**Table of defect formation energy and density of states near the Fermi level for point defects in crystals that contain silicon**

For 9 point defects in crystals that contain silicon the defect formation energy and density of states near the Fermi level were computed with PBE, using Quantum ESPRESSO, and the results are listed below.

| crystal | crystal structure | defect | defect formation energy (eV) | DOS within 0.4 eV of the Fermi level (states/eV per atom) |
|---|---|---|---|---|
| NbSi5C6 | P3m1 | Si vacancy (site 5 of 5), cell of 47 atoms | 5.320 | 0.2 |
| SrSi2 | I4_1/amd | Sr vacancy, cell of 29 atoms | 3.271 | 0.4 |
| BaLi2Si | Pmmn | Ba interstitial, cell of 33 atoms | 2.133 | 0.3 |
| Ti3TaSi4 | Pmmm | Si vacancy (site 2 of 2), cell of 31 atoms | 2.014 | 0.7 |
| Ni2SiGe | Pmm2 | Si vacancy, cell of 31 atoms | 1.794 | 0.5 |
| PdPtSi | half-Heusler | Si interstitial, cell of 25 atoms | 1.771 | 0.5 |
| Pt4Si3Ge3 | P-6m2 | Pt interstitial, cell of 31 atoms | 1.476 | 0.3 |
| Si5Ge2C3 | R3m | Ge-on-Si antisite (site 5 of 5), cell of 30 atoms | 0.579 | 0.2 |
| Co3NiSi8 | I4/mmm | Ni-on-Co antisite (site 1 of 2), cell of 24 atoms | 0.126 | 0.2 |

The Si vacancy in NbSi5C6 has the highest defect formation energy, at 5.320 eV, while the Ni-on-Co antisite in Co3NiSi8 has the lowest, at 0.126 eV. I could not see any consistent connection between the densities of states near the Fermi level and the defect formation energies in this set. All defects here are neutral. Their energies refer to atoms exchanged with the pure elements.